Calculated values of volume per atom, density and formation energy follow for 10 crystals that contain sulfur. Method: rVV10. Program: unnamed code.

```
crystal,volume per atom (Å³),density (g/cm³),formation energy (eV/atom)
NbSO (Pm),17.128,4.56,-1.7729
Cr2SiGeS6 (R3),19.590,3.37,-0.6503
Ti3SeS5 (R3),20.099,3.51,-1.3841
VMo3Te4S4 (Pm),22.216,6.09,-0.5282
ZnHg2S3 (P1),23.028,6.76,-0.3662
ReSnSe2S2 (Cm),23.458,6.22,-0.2799
Ti4Te3Se4S (Pm),24.213,5.27,-0.8507
Ge3SnSe2S2 (Pm),24.501,4.73,-0.3939
Sc4Te2SeS3 (Cm),24.681,4.11,-1.6395
CdSnSeS (P4/mmm),24.804,5.73,-0.5079
```

A higher density tends to go with a higher formation energy, though not in every case. Not every pair follows the tendency. NbSO has a higher density than Cr2SiGeS6 (4.56 g/cm³ and 3.37 g/cm³), but its formation energy is lower (-1.7729 eV/atom and -0.6503 eV/atom). Mean formation energy: -0.3939 eV/atom for the 3 crystals that contain tin, -1.0274 eV/atom for the rest.